### Calculated density and volume per atom of crystals that contain tin

This report covers 10 crystals that contain tin. Their density and volume per atom were obtained from PBE calculations carried out in VASP and are given in the following table.

| crystal | density (g/cm³) | volume per atom (Å³) |
|---|---|---|
| Sc2SnPbO6 (Pmn2_1) | 6.6 | 12.9 |
| In2CuSnO6 (P-6m2) | 6.5 | 13.0 |
| KLiSnN2 (P-4m2) | 3.6 | 17.6 |
| CoCu5Sn6 (R-3) | 8.0 | 18.9 |
| SrSnO2 (R3m) | 5.1 | 19.4 |
| FeSn2 (P4/mmm) | 7.9 | 20.7 |
| SiSn2C (P3m1) | 5.2 | 22.0 |
| Si4Sn (Imma) | 3.3 | 23.1 |
| SnPb (P4/nmm) | 9.0 | 30.0 |
| Sn2SbCl (R-3m) | 5.3 | 30.7 |

For these crystals, density and volume per atom appear to vary independently of each other. For reference, the density follows from dividing the mean atomic mass by the volume per atom. A factor of 1.6605 converts the quotient from u/Å³ to g/cm³. The densities here should be read with the fact in mind that PBE usually gives slightly larger volumes than measured, and therefore slightly low densities.